**Calculated effective hole mass and minimum direct gap for crystals of space group I-42m**

For 11 crystals of space group I-42m, the effective hole mass and minimum direct gap were calculated at the r2SCAN level using GPAW. The results are collected in the following table.

| crystal | hole mass (mₑ) | minimum direct gap (eV) |
|---|---|---|
| K3TaO8 | 3.93 | 4.0 |
| CaZr2PbO6 | 1.27 | 3.8 |
| ZnAg2SiS4 | 1.10 | 1.8 |
| SrCaZr2O6 | 1.07 | 4.3 |
| BaHfAl2O6 | 1.02 | 3.9 |
| Mg2AlCuSe4 | 0.98 | 1.9 |
| CdAg2SiS4 | 0.98 | 1.5 |
| CaCu2GeSe4 | 0.76 | 1.0 |
| Cu2HgBr4 | 0.60 | 0.4 |
| Mg2AlCuTe4 | 0.57 | 1.9 |
| Cu2AgPSe4 | 0.20 | 0.5 |

In general, the larger the minimum direct gap, the larger the effective hole mass, although the trend is not strict. An exception: Mg2AlCuTe4 has a larger minimum direct gap than CdAg2SiS4 (1.9 eV and 1.5 eV), but the effective hole mass of Mg2AlCuTe4, 0.57 mₑ, is smaller than that of CdAg2SiS4, 0.98 mₑ. Of all entries, SrCaZr2O6 has the largest minimum direct gap (4.3 eV) and Cu2HgBr4 the smallest (0.4 eV).